# Results for crystals of space group P2_1/c that contain antimony: lattice parameter a, minimum direct gap and effective hole mass

Each of the 7 crystals of space group P2_1/c that contain antimony below was calculated with PBEsol in VASP, and the table gives the resulting lattice parameter a, minimum direct gap and effective hole mass.

| crystal | a (Å) | minimum direct gap (eV) | hole mass (mₑ) |
|---|---|---|---|
| Sn2Sb2O7 | 5.5368 | 1.82 | 2.489 |
| BiSbO4 | 5.7409 | 1.44 | 1.215 |
| RuSbS | 6.1767 | 1.09 | 0.592 |
| OsSbS | 6.2118 | 1.31 | 0.538 |
| NaSb | 6.6972 | 0.59 | 0.640 |
| KSb | 7.1403 | 0.70 | 1.340 |
| CsSb | 7.6034 | 0.58 | 0.478 |

In most cases a crystal whose lattice parameter a is larger than another's has a minimum direct gap that is smaller. One case against the tendency: OsSbS has a lattice parameter a of 6.2118 Å and RuSbS one of 6.1767 Å, but the minimum direct gap of OsSbS (1.31 eV) is larger than that of RuSbS (1.09 eV). The lattice parameter a ranges from 5.5368 Å for Sn2Sb2O7 up to 7.6034 Å for CsSb.